Computed values of bulk modulus and density for crystals that contain cadmium

The table below lists the bulk modulus and density of 8 crystals that contain cadmium, all of which I calculated with optB88-vdW in CP2K 2026.2.

| crystal | structure | bulk modulus (GPa) | density (g/cm³) |
|---|---|---|---|
| Ca3Tl2Cd | P-3m1 | 33.38 | 6.142 |
| CaCdAu2 | Heusler | 67.99 | 10.562 |
| CdGeAs2 | I-42d | 50.99 | 5.192 |
| YCd | CsCl type | 60.85 | 6.361 |
| Ga2CdS4 | spinel | 72.61 | 4.298 |
| CdPb3Se4 | Pm-3m | 47.00 | 7.410 |
| Cd4TeSe3 | P-43m | 43.69 | 5.353 |
| CdSe | rock salt | 61.82 | 6.630 |

The bulk modulus ranges from 33.38 GPa for Ca3Tl2Cd to 72.61 GPa for Ga2CdS4. I also checked whether the density depends on the bulk modulus, but the values in the table show no clear link.